## Calculated electron affinity, ionisation energy and band gap of films with (110) faces

This table gives electron affinity, ionisation energy and band gap for 11 films with (110) faces, all values calculated with r2SCAN+D4 in the unnamed code.

| crystal | crystal structure | film | electron affinity (eV) | ionisation energy (eV) | band gap (eV) |
|---|---|---|---|---|---|
| MgF2(110) | rutile | 9.8 Å | 2.356 | 9.21 | 6.86 |
| CsCl(110) | – | 14 Å, Cl at the surface | 0.484 | 5.67 | 5.18 |
| Mg3ZnO4(110) | P4/mmm | 8.5 Å | 1.869 | 4.92 | 3.05 |
| MgO(110) | rock salt | 7.5 Å | 2.242 | 4.78 | 2.54 |
| ZnTe(110) | zinc blende | 8.7 Å | 3.069 | 5.43 | 2.36 |
| AgGaS2(110) | I-42d | 10.2 Å | 4.066 | 6.21 | 2.15 |
| BeTe(110) | zinc blende | 17.8 Å | 3.443 | 5.45 | 2.01 |
| CdTe(110) | zinc blende | 14.0 Å | 3.853 | 5.53 | 1.67 |
| BP(110) | zinc blende | 6.4 Å | 5.106 | 5.97 | 0.87 |
| GaSb(110) | zinc blende | 8.8 Å | 3.962 | 4.72 | 0.76 |
| Ag2O3(110) | Fdd2 | 16.2 Å | 6.069 | 6.34 | 0.27 |

In most cases the electron affinity is smaller where the band gap is larger. Although the band gap of MgF2(110) is larger than that of Mg3ZnO4(110) (6.86 eV against 3.05 eV), its electron affinity is larger (2.356 eV against 1.869 eV).